Table of density of states near the Fermi level and work function for films with (10-10) faces that contain carbon

VASP 6.6.1 was used to calculate density of states near the Fermi level and work function at the PBEsol level for 9 films with (10-10) faces that contain carbon, and the table reports the values obtained. Prior to these calculations, all structures were relaxed with PBE.

```
crystal,crystal structure,film,DOS within 0.2 eV of the Fermi level (states/eV per atom),work function (eV)
SiC(10-10),NiAs type,7.5 Å,0.4,6.087
Ta4W2C3(10-10),–,"8 Å, W at the surface",0.6,4.119
NbC(10-10),P6_3/mmc,12.8 Å,0.5,3.930
Ti3CN2(10-10),P-3m1,10.5 Å,0.4,3.894
Ti2NbCN2(10-10),P-3m1,10.6 Å,0.4,3.867
Ta2C(10-10),CdI2 type,13.5 Å,0.7,3.714
Ta4V2C3(10-10),–,"8 Å, V at the surface",0.7,3.433
Ta4Nb2C3(10-10),–,"8 Å, Nb at the surface",0.8,3.325
Nb2C(10-10),CdI2 type,8.1 Å,0.9,3.324
```

Density of states near the Fermi level and work function tend to move in opposite directions in this table. Ta4W2C3(10-10) and Ti2NbCN2(10-10) deviate from this tendency. Ta4W2C3(10-10) has the higher density of states near the Fermi level of the two (0.6 states/eV per atom against 0.4 states/eV per atom), yet its work function is larger than that of Ti2NbCN2(10-10) (4.119 eV against 3.867 eV). Of all entries, SiC(10-10) has the largest work function, 6.087 eV, and Nb2C(10-10) the smallest, 3.324 eV.